### Calculated distance to the site's neighbours, maximum gap near the Fermi level and change in volume per atom of point defects in crystals that contain oxygen

We collect here the distance to the site's neighbours, maximum gap near the Fermi level and change in volume per atom of 10 point defects in crystals that contain oxygen. LDA calculations in CP2K 2026.2 provide every value.

| crystal | crystal structure | defect | mean distance to neighbours (Å) | max. gap near the Fermi level (eV) | change in volume (%) |
|---|---|---|---|---|---|
| ZrO2 | P4_2/nmc | La-doped, cell of 24 atoms | 2.3755 | 4.0 | 5.162 |
| Mg6ZnCdO8 | P2/m | 6.25% F | 2.2362 | 2.2 | 2.757 |
| MgZnO2 | P3m1 | 12.5% Ga | 1.8971 | 1.4 | 0.902 |
| YScO3 | R3c | 16.7% Cl | 2.6358 | 3.9 | 14.444 |
| ZnO | zinc blende | 3.7% Pb | 2.2433 | 0.6 | 2.141 |
| Ga2O3 | R-3c | Sn-doped, cell of 40 atoms | 2.0734 | 2.3 | 2.933 |
| Si3GeO8 | P2/m | 16.7% B | 1.8892 | 3.8 | 0.527 |
| CaZn3O4 | R3m | 25% F | 2.1352 | 0.5 | 6.935 |
| ZnAl2O4 | spinel | 12.5% Si | 1.8088 | 3.8 | 1.438 |
| AlBiO3 | R3c | Ge-doped, cell of 40 atoms | 1.8872 | 2.4 | 0.402 |

Of all entries, La-doped ZrO2 shows the largest maximum gap near the Fermi level (4.0 eV), while CaZn3O4 with 25% F shows the smallest (0.5 eV). The distance to the site's neighbours varies from crystal to crystal without any evident link to the maximum gap near the Fermi level. A mean maximum gap near the Fermi level of 1.7 eV characterizes the 5 crystals that contain zinc, while the remaining crystals average 3.3 eV.